Crystals of two elements: density and mean nearest-neighbour distance

The 10 crystals of two elements in the table are listed with their density and mean nearest-neighbour distance. These were obtained from calculations with LDA in ABINIT. The column of mean atomic mass is derived from the formula and is not a result of the calculations.

| crystal | mean atomic mass (u) | density (g/cm³) | mean nearest-neighbour distance (Å) |
|---|---|---|---|
| SiO2 (rutile) | 20 | 4.37 | 1.75 |
| CuH (rock salt) | 32 | 7.93 | 1.89 |
| TiO2 (P4_2/mnm) | 27 | 4.40 | 1.93 |
| CaSi2 (R-3m) | 32 | 2.51 | 2.60 |
| GeSe (R3m) | 76 | 5.91 | 2.65 |
| SnSe2 (CdI2 type) | 92 | 6.24 | 2.70 |
| CaPt5 (P6/mmm) | 169 | 16.15 | 2.71 |
| SrAl4 (I4/mmm) | 39 | 3.08 | 2.75 |
| ZrSe2 (fluorite) | 83 | 6.14 | 2.80 |
| Na5Mg (P-62m) | 23 | 1.26 | 3.44 |

A higher mean atomic mass generally goes with a higher density. Compare GeSe with CuH: the mean atomic mass is 76 u and 32 u, so GeSe has the higher mean atomic mass. The density of GeSe (5.91 g/cm³) is nevertheless lower than that of CuH (7.93 g/cm³).

Although the atoms of GeSe are heavier on average than those of CuH, the density of GeSe is lower. This follows from the volume per atom, which is 21.3 Å³ for GeSe and 6.8 Å³ for CuH. Since density is mean atomic mass over volume per atom, the larger volume accounts for the difference. Likewise, CaSi2 has a higher mean atomic mass than SiO2 (32 u vs. 20 u) and nevertheless a lower density (2.51 g/cm³ vs. 4.37 g/cm³). The lower density of CaSi2 comes from the room its atoms occupy (21.2 Å³ per atom, against 7.6 Å³ for SiO2). Its mean atomic mass is higher, but density is mean atomic mass divided by volume per atom, and here the volume ratio is the greater. In the table, CaPt5 has the highest density, at 16.15 g/cm³, and Na5Mg has the lowest density, at 1.26 g/cm³.